# Formation energy, mean nearest-neighbour distance and band gap across crystals of four elements

The table lists formation energy, mean nearest-neighbour distance and band gap for 9 crystals of four elements, all computed with rSCAN in VASP 6.6.1.

```
crystal,structure,formation energy (eV/atom),mean nearest-neighbour distance (Å),band gap (eV)
V3GeSnC3,Pmm2,0.40,2.03,0.0
HfTiPb2O6,Pmm2,-2.74,2.04,2.6
AlInSbN,R3m,-0.11,2.16,0.0
AlSbAsN,R3m,0.35,2.17,0.3
Ti3GeSnC3,P4/mmm,0.06,2.26,0.0
Al4SbAsP2,P-42m,-0.55,2.44,0.9
ZrTi2NbSi8,Pmm2,-0.53,2.52,0.0
BaSr3Sb2O,I4mm,-1.83,2.92,1.1
CsSr2AsI2,P-6m2,-1.64,3.39,0.8
```

A higher formation energy usually goes with a smaller band gap. AlSbAsN and ZrTi2NbSi8 go against this: AlSbAsN has the higher formation energy (0.35 eV/atom vs -0.53 eV/atom), yet its band gap is larger (0.3 eV vs 0.0 eV).